Table of volume per atom and density for crystals that contain yttrium

Here we collect the volume per atom and density of 15 crystals that contain yttrium. The values come from calculations with PET-OMat-S, run in UPET 0.3.1. The mean atomic mass is set by the formula of each crystal. The calculations do not affect it.

| crystal | volume per atom (Å³) | mean atomic mass (u) | density (g/cm³) |
|---|---|---|---|
| Y2NiSiO6 (P4/mmm) | 10.426 | 36.1 | 5.7 |
| YZr4O10 (I4/m) | 11.562 | 40.9 | 5.9 |
| Y2VCrO6 (P4/mmm) | 11.576 | 37.7 | 5.4 |
| YAl2InN4 (Pmmm) | 11.583 | 39.2 | 5.6 |
| YScSi2O7 (C2) | 12.480 | 27.5 | 3.7 |
| BaYFeCuO5 (P4mm) | 13.487 | 47.3 | 5.8 |
| Y3In2N5 (R-3m) | 14.043 | 56.6 | 6.7 |
| Y3InN4 (I4/mmm) | 14.417 | 54.7 | 6.3 |
| YNi2Si2 (I4/mmm) | 14.938 | 52.5 | 5.8 |
| LaY3O6 (R3) | 15.408 | 50.2 | 5.4 |
| LaY3Al8 (P-4m2) | 20.942 | 51.8 | 4.1 |
| Y3Sc3FeP2 (Amm2) | 21.093 | 57.7 | 4.5 |
| Lu2YCd3 (P-3m1) | 25.305 | 129.3 | 8.5 |
| YScSb4 (Amm2) | 26.044 | 103.5 | 6.6 |
| KYS2 (R-3m) | 26.186 | 48.0 | 3.0 |

Crystals with a larger volume per atom mostly have a higher mean atomic mass as well. An exception is KYS2. Its volume per atom of 26.186 Å³ is larger than the 14.043 Å³ of Y3In2N5. Its mean atomic mass of 48.0 u is lower than the 56.6 u of Y3In2N5. YScSb4 and KYS2 have nearly the same volume per atom, 26.044 Å³ and 26.186 Å³. Their mean atomic mass differs clearly: 103.5 u against 48.0 u. The volume per atom is largest for KYS2, at 26.186 Å³. It is smallest for Y2NiSiO6, at 10.426 Å³.